# Band gap, effective hole mass and effective electron mass of crystals that contain nitrogen

For 6 crystals that contain nitrogen, we calculated the band gap, effective hole mass and effective electron mass with r2SCAN+rVV10, using the unnamed plane-wave code, and collect the results here. Prior to these calculations, each structure was relaxed using PBE. No calculation is needed for the mean atomic mass, which the formula fixes. Whether every one of these crystals can actually be made is not settled by such calculations. Some of them exist only on paper.

| crystal | mean atomic mass (u) | band gap (eV) | hole mass (mₑ) | electron mass (mₑ) |
|---|---|---|---|---|
| Al2Ga3In3N8 (Cm) | 45.0 | 1.079 | 0.4 | 0.1 |
| GeSn2N4 (R3m) | 52.3 | 0.384 | 0.8 | 0.1 |
| ZrTiN2O (Cc) | 36.6 | 1.961 | 1.8 | 1.3 |
| AlGa3In3BN8 (Cm) | 44.0 | 0.944 | 0.4 | 0.1 |
| Sc2AlGaInN5 (Cm) | 37.1 | 2.161 | 0.5 | 0.6 |
| Ga3In3B2N8 (Cm) | 43.0 | 0.431 | 0.3 | 0.1 |

Looking across the table, effective electron mass and band gap mostly move together, a larger effective electron mass usually meaning a larger band gap. Despite an effective electron mass of 1.3 mₑ, larger than the 0.6 mₑ of Sc2AlGaInN5, ZrTiN2O has a band gap of 1.961 eV, which is smaller than the 2.161 eV of Sc2AlGaInN5. Of all entries, Sc2AlGaInN5 has the largest band gap, at 2.161 eV, and GeSn2N4 the smallest, at 0.384 eV.